# Volume per atom, elastic constant C11 and longitudinal speed of sound of crystals that contain tungsten

For each of 9 crystals that contain tungsten, we calculated the volume per atom, elastic constant C11 and longitudinal speed of sound with EAM, using LAMMPS.

| crystal | structure | volume per atom (Å³) | C11 (GPa) | longitudinal speed of sound (km/s) |
|---|---|---|---|---|
| Ta3W4 | R3 | 16.65 | 410.5 | 4.707 |
| Fe7W | Im-3m | 12.09 | 280.3 | 5.776 |
| Ta2Co9W | R3m | 12.22 | 285.3 | 4.762 |
| TaW2Mo | P4mm | 16.27 | 407.6 | 5.061 |
| Ta5W4Mo | P4/mmm | 16.76 | 343.7 | 4.639 |
| Ta3W | P4/mmm | 17.35 | 341.8 | 4.335 |
| TaW3 | R-3m | 16.27 | 458.2 | 4.932 |
| WMo3 | P4/mmm | 15.76 | 468.7 | 6.157 |
| WMo2 | I4/mmm | 15.80 | 490.9 | 6.019 |

- There is a general trend for the longitudinal speed of sound to fall as the volume per atom rises, although it does not hold for every crystal.
- Compare TaW2Mo and Ta2Co9W. The volume per atom of TaW2Mo (16.27 Å³) is larger than that of Ta2Co9W (12.22 Å³), but the longitudinal speed of sound of TaW2Mo (5.061 km/s) is higher than that of Ta2Co9W (4.762 km/s).
- The tendency fails for WMo3 and Fe7W as well. Although WMo3 is the one with the larger volume per atom, at 15.76 Å³ versus 12.09 Å³, its longitudinal speed of sound of 6.157 km/s is higher than the 5.776 km/s of Fe7W.
- Mean longitudinal speed of sound: 4.739 km/s for the 6 crystals that contain tantalum, 5.984 km/s for all others.
- Of all the crystals in the table, WMo3 has the highest longitudinal speed of sound (6.157 km/s) and Ta3W has the lowest longitudinal speed of sound (4.335 km/s).